## Calculated Young's modulus and volume per atom for crystals that contain tantalum

Each row is one of 7 crystals that contain tantalum. The columns give the Young's modulus and volume per atom. These are calculated values, obtained with LDA in VASP 6.6.1.

```
crystal,Young's modulus (GPa),volume per atom (Å³)
K2TaNbS6 (P4/mmm),114.70,21.8
NaTaSeS (P-6m2),131.45,18.1
TaNb (CsCl type),139.37,17.4
Na2TaNbO6 (R3),193.13,11.5
TaNbC2 (P4/mmm),621.92,10.8
LuTaSi2O8 (I-4m2),282.70,10.6
Ta2VN3 (P-6),466.22,10.3
```

The volume per atom is largest for K2TaNbS6 and smallest for Ta2VN3. The values are 21.8 Å³ and 10.3 Å³. As a rule of thumb, a higher Young's modulus comes with a smaller volume per atom in this table. Some crystals do not follow it. One exception is TaNbC2. It has a higher Young's modulus than LuTaSi2O8 (621.92 GPa against 282.70 GPa), but its volume per atom is larger (10.8 Å³ against 10.6 Å³). Some of these crystals exist only on paper. The calculations do not show which ones can be made.